# Maximum zone-centre phonon frequency without LO shift, volume per atom and density of crystals of three elements

The table lists 9 crystals of three elements. For each, it gives the maximum zone-centre phonon frequency without LO shift, volume per atom and density. All values were calculated with r2SCAN in the unnamed code.

| crystal | max. phonon at Γ, no LO shift (cm⁻¹) | volume per atom (Å³) | density (g/cm³) |
|---|---|---|---|
| Al4Sb3As (R3m) | 358.9 | 27.78 | 4.096 |
| Al3Ga2As5 (I-4m2) | 394.4 | 22.84 | 4.326 |
| Zn2TeSe (R3m) | 209.2 | 25.62 | 5.465 |
| YNbO4 (P2/c) | 805.0 | 12.22 | 5.569 |
| InCu3O2 (R-3m) | 620.6 | 15.74 | 5.933 |
| NbAl2Ni (I4/mmm) | 344.8 | 14.36 | 5.942 |
| Pd3PtSi8 (Pm-3m) | 376.6 | 16.01 | 6.389 |
| HfGeSe4 (I4_1/a) | 252.9 | 22.83 | 6.873 |
| ZnCdO2 (P4/mmm) | 491.4 | 11.57 | 7.529 |

The top value of the density belongs to ZnCdO2: 7.529 g/cm³. The bottom value belongs to Al4Sb3As: 4.096 g/cm³. The density and the volume per atom tend to move in opposite directions. A higher density usually comes with a smaller volume per atom. An exception is HfGeSe4 compared with YNbO4. Its density is higher: 6.873 g/cm³ versus 5.569 g/cm³. Its volume per atom is larger: 22.83 Å³ versus 12.22 Å³. Compare HfGeSe4 with YNbO4. The volume per atom is larger for HfGeSe4. Its density is higher all the same. This comes from heavier atoms: 95 u on average, versus 41 u. Density is mean atomic mass over volume per atom, so nothing else is needed to explain it.